**Notes on minimum optical phonon frequency, volume per atom and maximum zone-centre phonon frequency without LO shift of crystals that contain carbon**

For 9 crystals that contain carbon I calculated the minimum optical phonon frequency, volume per atom and maximum zone-centre phonon frequency without LO shift with LDA, using SIESTA. The results are in the table.

| crystal | structure | min. optical phonon at Γ (cm⁻¹) | volume per atom (Å³) | max. phonon at Γ, no LO shift (cm⁻¹) |
|---|---|---|---|---|
| Ca3TeC | Pm-3m | 87 | 23.4 | 372.5 |
| YRh3C | Pm-3m | 109 | 13.8 | 418.5 |
| TiC | WC type | 254 | 10.3 | 433.3 |
| Ge2Sn3C | I-4m2 | 47 | 23.7 | 452.0 |
| In2CN | R-3m | 115 | 13.0 | 508.7 |
| TaC | WC type | 525 | 11.1 | 544.8 |
| Ti2AlC | P6_3/mmc | 101 | 13.4 | 680.0 |
| NbSiC2 | P6_3mc | 68 | 12.0 | 731.0 |
| VBiC2 | R3m | 85 | 16.4 | 732.4 |

As a rule in this table, a larger volume per atom goes together with a lower minimum optical phonon frequency. YRh3C and NbSiC2 go against this. YRh3C has the larger volume per atom of the two, 13.8 Å³ compared with 12.0 Å³, but its minimum optical phonon frequency, 109 cm⁻¹, is higher than the 68 cm⁻¹ of NbSiC2. Of all entries, Ge2Sn3C comes out with the largest volume per atom (23.7 Å³). The smallest volume per atom is that of TiC, at 10.3 Å³.